### Crystals of two elements: band gaps

The table lists the band gaps of 14 crystals of two elements, calculated with G0W0@PBE in ABINIT 10.8.3. All calculations start from geometries previously relaxed with LDA. The values of mean atomic mass derive from the composition, not from the calculations.

| crystal | band gap (eV) | mean atomic mass (u) |
|---|---|---|
| K2S (antifluorite) | 4.348 | 37 |
| SrF2 (fluorite) | 10.547 | 42 |
| ZnSe (zinc blende) | 2.264 | 72 |
| CaF2 (fluorite) | 10.975 | 26 |
| ZnS (zinc blende) | 3.480 | 49 |
| MgTe (P6_3/mmc) | 1.619 | 76 |
| MgO (rock salt) | 7.650 | 20 |
| K2Te (antifluorite) | 3.942 | 69 |
| AlSb (wurtzite) | 1.593 | 74 |
| Ag2Se (Pn-3m) | 2.686 | 98 |
| CdF2 (fluorite) | 5.772 | 50 |
| Ag2O (Pn-3m) | 1.024 | 77 |
| AlSb (zinc blende) | 1.632 | 74 |
| AlAs (wurtzite) | 2.329 | 51 |

Of all entries, the band gap is largest for CaF2, at 10.975 eV, and smallest for Ag2O, at 1.024 eV. In general, the band gap is smaller where the mean atomic mass is higher, although the trend is not strict. The tendency does not hold for Ag2Se compared with AlSb (wurtzite). Although the mean atomic mass of Ag2Se is higher, 98 u as opposed to 74 u, its band gap of 2.686 eV is larger than the 1.593 eV of AlSb (wurtzite).